The table lists the minimum direct gaps of 8 crystals of space group P31m, which we calculate with G0W0@PBE in VASP. These calculations start from structures that we relax beforehand with PBE. The column of mean atomic masses needs no calculation, since the formula fixes it.

| crystal | mean atomic mass (u) | minimum direct gap (eV) |
|---|---|---|
| Si5GeC6 | 23.8 | 3.169 |
| Al5GaN6 | 24.1 | 5.118 |
| Al5InN6 | 27.8 | 4.212 |
| Si5Ge | 35.5 | 1.319 |
| MgZn5O6 | 37.3 | 2.260 |
| Al2In3BN6 | 41.1 | 1.432 |
| Si5Sn | 43.2 | 0.939 |
| ScAl2In3N6 | 44.0 | 1.921 |

We see minimum direct gap and mean atomic mass move in opposite directions in most rows: a crystal with a larger minimum direct gap usually has a lower mean atomic mass. ScAl2In3N6 and Si5Ge go against this tendency: ScAl2In3N6 has the larger minimum direct gap (1.921 eV against 1.319 eV), yet its mean atomic mass is higher, 44.0 u against 35.5 u.